# A table of maximum atomic spin moment and gap between filled and empty levels for sulfur-doped crystals

Using GPAW with HSE06@PBE, the maximum atomic spin moment and gap between filled and empty levels were calculated for 11 sulfur-doped crystals. The table below shows what came out. These calculations did not relax the structures themselves. The structures had already been relaxed with PBEsol.

| crystal | crystal structure | defect | max. spin moment of an atom (μB) | gap between filled and empty levels (eV) |
|---|---|---|---|---|
| AlH6ClO4 | C2/c | S-doped, cell of 48 atoms | 0.454 | 2.11 |
| MgF2 | Pa-3 | S-doped, cell of 24 atoms | 0.436 | 2.75 |
| BaClF | P4/nmm | S-doped, cell of 24 atoms | 0.435 | 1.90 |
| CsHClF | Ima2 | S-doped, cell of 32 atoms | 0.425 | 2.13 |
| CsBrF4 | Immm | S-doped, cell of 24 atoms | 0.397 | 3.17 |
| Rb2ICl | P4/mmm | S-doped, cell of 32 atoms | 0.392 | 1.59 |
| Cs2PdBr4 | P4/mmm | S-doped, cell of 28 atoms | 0.388 | 1.54 |
| Si2N2O | Cmc2_1 | S-doped, cell of 30 atoms | 0.250 | 2.02 |
| Si3N4 | P31c | S-doped, cell of 28 atoms | 0.187 | 1.47 |
| CsI3 | Pnma | S-doped, cell of 32 atoms | 0.185 | 0.94 |
| Si2GeN4 | Pm | S-doped, cell of 28 atoms | 0.070 | 1.35 |

The maximum atomic spin moment spans a range from 0.070 μB for S-doped Si2GeN4 up to 0.454 μB for S-doped AlH6ClO4. These are the smallest and largest values in the table. The maximum atomic spin moment and the gap between filled and empty levels tend to go together here. In most cases, a crystal whose maximum atomic spin moment is larger also has a gap between filled and empty levels that is larger, although there can be exceptions. S-doped AlH6ClO4 does not follow this pattern. Its maximum atomic spin moment of 0.454 μB is larger than the 0.397 μB of S-doped CsBrF4, yet its gap between filled and empty levels, 2.11 eV, is smaller than that of S-doped CsBrF4 (3.17 eV). On average, the maximum atomic spin moment is 0.169 μB for the 3 crystals that contain silicon and 0.389 μB for all the others. S-doped CsBrF4 and S-doped Rb2ICl have nearly the same maximum atomic spin moment, 0.397 μB and 0.392 μB, but their gap between filled and empty levels differs clearly: 3.17 eV against 1.59 eV.